This section treats 10 crystals of space group C2/m. The table gives their density, mean nearest-neighbour distance and formation energy, each computed with PET-MAD-S 1.6 in UPET.

```
crystal	density (g/cm³)	mean nearest-neighbour distance (Å)	formation energy (eV/atom)
HfTi	9.34	2.99	0.04
W5Te8	10.33	2.70	0.08
NaY2ScS4	3.79	2.69	-2.17
TaReSi4	9.80	2.60	-0.35
ZrHfN2	10.49	2.27	-1.95
ZrTaC2	10.21	2.26	-0.91
TiTa3C2	12.48	2.17	-0.76
Hf3N4	10.77	2.15	-1.93
ZrIn2F6	4.13	2.13	-3.07
Ba2GeSnF12	4.97	2.00	-3.39
```

The mean nearest-neighbour distance spans a range from 2.00 Å for Ba2GeSnF12 to 2.99 Å for HfTi. On the whole, the mean nearest-neighbour distance grows with the formation energy, although the trend admits exceptions. One exception concerns TiTa3C2 and NaY2ScS4: TiTa3C2 has the higher formation energy, -0.76 eV/atom compared with -2.17 eV/atom, but its mean nearest-neighbour distance, 2.17 Å, is smaller than the 2.69 Å of NaY2ScS4.